Here are 6 crystals of four elements, each with its mean nearest-neighbour distance, bulk modulus and Poisson's ratio. The numbers come from calculations with PET-OMat-S+D3(BJ), run in UPET.

| crystal | structure | mean nearest-neighbour distance (Å) | bulk modulus (GPa) | Poisson's ratio |
|---|---|---|---|---|
| MgZnCd2Te4 | P3m1 | 2.74 | 40.53 | 0.355 |
| MgCdSn2As4 | I-4 | 2.61 | 50.98 | 0.321 |
| PtSn2SeS5 | P3m1 | 2.54 | 40.98 | 0.256 |
| ZrHf2TiS8 | P2/m | 2.49 | 45.48 | 0.233 |
| WMoSe3S | Cm | 2.49 | 56.08 | 0.235 |
| Al2Ga4Se3S3 | Cm | 2.36 | 32.04 | 0.249 |

MgZnCd2Te4 has the highest Poisson's ratio in the table. The lowest belongs to ZrHf2TiS8. Crystals with a larger mean nearest-neighbour distance tend to have a higher Poisson's ratio as well. ZrHf2TiS8 and Al2Ga4Se3S3 go against this tendency. ZrHf2TiS8 has the larger mean nearest-neighbour distance, 2.49 Å against 2.36 Å. Yet its Poisson's ratio is lower, 0.233 against 0.249. Split the table in two. The 3 crystals that contain selenium average 0.247 in Poisson's ratio, and the remaining ones average 0.303. These results say nothing about whether each crystal can be made. Some of them are purely theoretical.